# Table: ionisation energy, electron affinity and band gap of single layers

Calculated ionisation energy, electron affinity and band gap for 14 single layers are tabulated here. Method: PBEsol, program: PySCF. Geometries come from an earlier relaxation with r2SCAN.

```
crystal        ionisation energy (eV)  electron affinity (eV)  band gap (eV)
Hf4Te3SeS4                       5.09                     4.9            0.2
HfSnS4                           6.74                     6.4            0.3
Pt2SnTe6                         4.73                     4.4            0.4
Hf2TeSeS2                        5.47                     5.0            0.5
Sb2AsPSe8                        5.16                     4.7            0.5
Zr2Se3S                          5.94                     5.4            0.5
BiSbTe2Se                        5.28                     4.6            0.7
HfSeS                            6.01                     5.1            0.9
Sb2AsPS8                         5.42                     4.5            0.9
WTe2                             4.80                     3.8            1.0
Pt2SnSe6                         5.43                     4.4            1.1
Pd2Pt2TeSe4S3                    5.40                     4.1            1.3
Pt2SnS6                          6.10                     4.5            1.6
Sb2AsPO8                         6.57                     2.9            3.7
```

Crystals with a larger band gap mostly have a smaller electron affinity. The comparison between HfSeS and Pt2SnTe6 breaks the pattern. The band gap is 0.9 eV for HfSeS and 0.4 eV for Pt2SnTe6, but the electron affinity of HfSeS, 5.1 eV, is larger than the 4.4 eV found for Pt2SnTe6. Averaged over the 3 crystals that contain phosphorus, the band gap is 1.7 eV, against 0.8 eV for the remaining ones. The band gap spans 0.2 eV (Hf4Te3SeS4) to 3.7 eV (Sb2AsPO8).